Here are the maximum zone-centre phonon frequency without LO shift and transverse speed of sound of 12 crystals of space group Cm. None of these values is taken from experiment: each comes from my own PET-MAD-S 1.6 calculation in UPET.

```
crystal       max. phonon at Γ, no LO shift (cm⁻¹)  transverse speed of sound (km/s)
Bi2Sb2Te3Se3                                 183.6                              1.47
ZnCd2Te3                                     172.3                              1.66
Mg2ZnCdTe4                                   274.1                              1.80
Ge3TeSeS                                     244.5                              1.92
Li4GeCS6                                     974.5                              2.31
AlIn2AsP2                                    408.5                              2.77
TaNbW2As8                                    271.9                              2.82
YGaIn4N6                                     618.2                              2.89
W4MoN5                                       562.5                              2.94
TaNb5P6                                      384.1                              3.69
WMo2N3                                       612.8                              3.83
Al2PN                                        673.7                              5.14
```

- The maximum zone-centre phonon frequency without LO shift ranges from 172.3 cm⁻¹ for ZnCd2Te3 up to 974.5 cm⁻¹ for Li4GeCS6.
- In most cases, the crystal with the higher maximum zone-centre phonon frequency without LO shift also has the higher transverse speed of sound.
- I note an exception in Li4GeCS6 and TaNb5P6: Li4GeCS6 has the higher maximum zone-centre phonon frequency without LO shift (974.5 cm⁻¹, against 384.1 cm⁻¹ for TaNb5P6), while its transverse speed of sound of 2.31 km/s is lower than the 3.69 km/s of TaNb5P6.
- Split into two groups, the table gives a mean maximum zone-centre phonon frequency without LO shift of 218.6 cm⁻¹ for the 4 crystals that contain tellurium and 563.3 cm⁻¹ for all others.